For 10 films with (10-11) faces that contain boron, the density of states near the Fermi level and work function listed here come from calculations with PBEsol, carried out in GPAW 26.7.0.

```
crystal,film,DOS within 0.2 eV of the Fermi level (states/eV per atom),work function (eV)
Hf5V2B14(10-11),"15 Å, V at the surface",0.212,4.894
VB2(10-11),"8 Å, V at the surface",0.367,4.720
Hf5Ti2B14(10-11),"15 Å, Ti at the surface",0.200,4.715
Mg3Au2B10(10-11),"11 Å, Au at the surface",0.175,4.690
Zr2TaB6(10-11),"13 Å, Ta at the surface",0.164,4.618
Mg3Al2B10(10-11),"11 Å, Al at the surface",0.245,4.430
HfB2(10-11),"15 Å, Hf at the surface",0.184,4.357
ZrB2(10-11),"13 Å, Zr at the surface",0.221,4.189
Zr2Hf5B14(10-11),"15 Å, Zr at the surface",0.187,4.122
ZrAl2B6(10-11),"12 Å, Zr at the surface",0.207,3.946
```

- Of all the crystals listed, Hf5V2B14(10-11) has the largest work function, namely 4.894 eV, and ZrAl2B6(10-11) the smallest, namely 3.946 eV.
- The density of states near the Fermi level and the work function show no clear connection in this table.
- A mean work function of 4.219 eV for the 4 crystals that contain zirconium stands against 4.634 eV for all the others.